# Density, minimum optical phonon frequency and volume per atom, computed for crystals of space group I4/mmm

Here are 12 crystals of space group I4/mmm, and for each one we've got the density, minimum optical phonon frequency and volume per atom, computed with SevenNet-l3i5 using SevenNet.

| crystal | density (g/cm³) | min. optical phonon at Γ (cm⁻¹) | volume per atom (Å³) |
|---|---|---|---|
| YSc2N3 | 4.80 | 166.4 | 12.731 |
| YSc2InN4 | 5.65 | 155.6 | 12.835 |
| ZrHfTi2N4 | 8.01 | 142.1 | 10.926 |
| K2MgF4 | 2.73 | 107.0 | 15.507 |
| Hf2Au | 14.86 | 73.7 | 20.638 |
| Hf2Cd | 11.85 | 71.5 | 21.921 |
| CeAl2Ir2 | 10.43 | 63.1 | 18.419 |
| TiTa2Cr2C5 | 9.39 | 37.0 | 10.147 |
| Mg3Zn2S5 | 3.45 | −72.4 | 17.494 |
| Cr2In | 8.36 | −94.2 | 14.495 |
| LiLaTi4Pb2O12 | 6.44 | −195.2 | 12.159 |
| Y2ScAlN4 | 4.95 | −257.8 | 12.811 |

The range of minimum optical phonon frequency runs from −257.8 cm⁻¹ for Y2ScAlN4 up to 166.4 cm⁻¹ for YSc2N3. Sorting by density doesn't put minimum optical phonon frequency in any recognisable order here.

Keep in mind what a negative entry means here. It is an imaginary phonon frequency, and it signals that the crystal is not stable in the form we computed.